# Calculated bulk modulus, Debye temperature and longitudinal speed of sound of crystals that contain yttrium

For this exercise I calculated the bulk modulus, Debye temperature and longitudinal speed of sound of 15 crystals that contain yttrium with PBEsol, running the unnamed code, and collected the results in the table below.

```
crystal            bulk modulus (GPa)  elastic Debye temperature (K)  longitudinal speed of sound (km/s)
YAl2N3 (P2_1/m)                150.17                          720.9                               7.880
YAlO3 (R32)                    181.92                          597.0                               7.707
GdYSc2O6 (Pmn2_1)              175.66                          550.0                               7.011
YGa4N5 (C2/m)                  188.42                          578.3                               6.827
YScO3 (Pmn2_1)                 158.59                          516.3                               6.800
Gd3YSc4O12 (Pm)                175.32                          528.9                               6.757
YMgGe (P6_3/mmc)                69.02                          368.2                               5.171
Lu3YO6 (Pm)                    159.42                          327.1                               4.905
YAgGe (P-62m)                   96.14                          338.9                               4.813
Y3ScCu4 (Im-3m)                 81.84                          307.1                               4.640
YMg (CsCl type)                 43.28                          279.5                               4.540
YBi2ClO4 (P4/mmm)               77.38                          297.2                               4.114
Y2ZnPt (P4/mmm)                 86.91                          257.1                               4.028
YMgAg (P-62m)                   56.34                          210.3                               3.821
YPb3 (Cu3Au type)               56.60                          119.6                               2.621
```

Of all entries, YGa4N5 has the highest bulk modulus, at 188.42 GPa, and YMg the lowest, at 43.28 GPa. On the whole, bulk modulus rises with Debye temperature in this table, though not in every case. Not every pair fits. The bulk modulus of YAl2N3 is lower than that of GdYSc2O6 (150.17 GPa against 175.66 GPa), although the Debye temperature of YAl2N3 is higher (720.9 K against 550.0 K). The 3 crystals that contain magnesium have a mean bulk modulus of 56.21 GPa. For the others the mean is 132.36 GPa.